Crystals that contain zinc, calculated density of states near the Fermi level and Fermi velocity

For 15 crystals that contain zinc, the density of states near the Fermi level and Fermi velocity were calculated with LDA (VWN). The calculations were run in FLEUR, and the results are collected in the table. All structures had been relaxed beforehand, with PBEsol. The mean atomic mass is not a calculated result but follows from the formula.

| crystal | structure | DOS within 0.2 eV of the Fermi level (states/eV per atom) | mean atomic mass (u) | mean Fermi velocity (×10⁵ m/s) |
|---|---|---|---|---|
| GdZn | CsCl type | 1.032 | 111.3 | 3.148 |
| Hf3Zn | Pmm2 | 0.893 | 150.2 | 2.119 |
| LaMnZn2 | P4/mmm | 0.813 | 81.2 | 3.439 |
| ScZnSb | half-Heusler | 0.739 | 77.4 | 4.788 |
| ZnCo2Ge | Heusler | 0.671 | 64.0 | 2.611 |
| Sc2ZnPd | Heusler | 0.655 | 65.4 | 4.345 |
| MnZn | CsCl type | 0.605 | 60.2 | 2.773 |
| ZnNi | CsCl type | 0.575 | 62.0 | 4.894 |
| Zn2AuRe | P4/mmm | 0.575 | 128.5 | 4.475 |
| Zn2CrAu | P4/mmm | 0.532 | 94.9 | 3.661 |
| ZnNi | P4/mmm | 0.292 | 62.0 | 7.623 |
| ZnSnTeSe | R3m | 0.257 | 97.7 | 6.529 |
| Zn2SeS | R-3m | 0.246 | 60.4 | 4.181 |
| ZnPt | P4/mmm | 0.216 | 130.2 | 11.413 |
| ZnPd | P4/mmm | 0.212 | 85.9 | 10.859 |

The Fermi velocity of ZnPt, 11.413 ×10⁵ m/s, is the highest value in the table. At the other end, 2.119 ×10⁵ m/s is obtained for Hf3Zn. A tendency can be seen for the density of states near the Fermi level to be lower in crystals whose Fermi velocity is higher. ScZnSb and Zn2CrAu go against this. Although the Fermi velocity of ScZnSb (4.788 ×10⁵ m/s) is higher than that of Zn2CrAu (3.661 ×10⁵ m/s), a higher density of states near the Fermi level is obtained for ScZnSb: 0.739 states/eV per atom against 0.532 states/eV per atom. The tendency is also broken by ZnNi (CsCl type) and Zn2SeS. With 4.894 ×10⁵ m/s, the Fermi velocity of ZnNi (CsCl type) is higher than the 4.181 ×10⁵ m/s of Zn2SeS, whereas its density of states near the Fermi level of 0.575 states/eV per atom is higher than the 0.246 states/eV per atom of Zn2SeS. A steady rise in Fermi velocity is seen down the group: ZnNi (P4/mmm) 7.623 ×10⁵ m/s, ZnPd 10.859 ×10⁵ m/s, ZnPt 11.413 ×10⁵ m/s.